The mean nearest-neighbour distance and density shown below were not measured but calculated, with PBEsol in Quantum ESPRESSO 7.5, for 17 crystals of space group R-3m. We should keep in mind that the mean atomic mass is fixed by the formula and is therefore not a calculated result.

| crystal | mean nearest-neighbour distance (Å) | density (g/cm³) | mean atomic mass (u) |
|---|---|---|---|
| BaZn | 3.44 | 5.311 | 101.4 |
| Sr2SeS | 3.02 | 4.228 | 71.6 |
| Mg4GaSb | 2.73 | 3.346 | 48.1 |
| Mg2TeS | 2.73 | 4.032 | 52.1 |
| Mg2SeS | 2.64 | 3.528 | 39.9 |
| Al3Ni2 | 2.48 | 4.945 | 39.7 |
| CoNi3 | 2.44 | 9.397 | 58.8 |
| KYO2 | 2.41 | 4.235 | 40.0 |
| Mn2Ni4AuSi | 2.38 | 9.973 | 71.2 |
| Co3Ge2Se2 | 2.34 | 7.994 | 68.6 |
| AuIrS2 | 2.31 | 9.985 | 113.3 |
| Y2Sc5N7 | 2.28 | 4.941 | 35.8 |
| Zr2HfTi2N5 | 2.19 | 8.143 | 52.7 |
| Nb2V2WC5 | 2.14 | 8.849 | 53.2 |
| SrHgO2 | 2.10 | 6.685 | 80.1 |
| AuAsO2 | 2.07 | 8.867 | 76.0 |
| AgAu3O2 | 2.07 | 11.715 | 121.8 |

As a rule of thumb for this table, a higher density mostly comes with a smaller mean nearest-neighbour distance, even if not every pair of crystals follows it. An exception can be found in Mn2Ni4AuSi and SrHgO2. With 9.973 g/cm³, Mn2Ni4AuSi has a higher density than SrHgO2 with 6.685 g/cm³, yet its mean nearest-neighbour distance (2.38 Å) is larger than the mean nearest-neighbour distance of SrHgO2 (2.10 Å). Of all the crystals listed, AgAu3O2 has the highest density (11.715 g/cm³) and Mg4GaSb the lowest (3.346 g/cm³).